Crystals of three elements: elastic constant C33 and longitudinal speed of sound

For 10 crystals of three elements, elastic constant C33 and longitudinal speed of sound were calculated with PET-OMAD-S using UPET. The results are listed below.

```
crystal   structure  C33 (GPa)  longitudinal speed of sound (km/s)
W3Mo5N8       P-6m2        664                                 7.1
Ta4BC          I422        396                                 5.4
TaSi2C3       I-4m2        336                                 7.0
LaAuSb2      P4/nmm         96                                 3.4
Sn2SeS3        R-3m         86                                 3.9
GePb2Se3      P-3m1         73                                 3.3
Cd3TeS2       I-4m2         61                                 3.7
AgAuI2         P3m1         52                                 2.6
RbLuTe2        R-3m         52                                 2.8
CsCdSb       P4/nmm         25                                 2.4
```

Of all entries, W3Mo5N8 shows the highest elastic constant C33 and CsCdSb the lowest: 664 GPa against 25 GPa. Crystals with a higher longitudinal speed of sound mostly have a higher elastic constant C33 as well. The tendency does not hold for TaSi2C3 and Ta4BC. With longitudinal speed of sound values of 7.0 km/s and 5.4 km/s, the elastic constant C33 of TaSi2C3 is lower: 336 GPa against 396 GPa.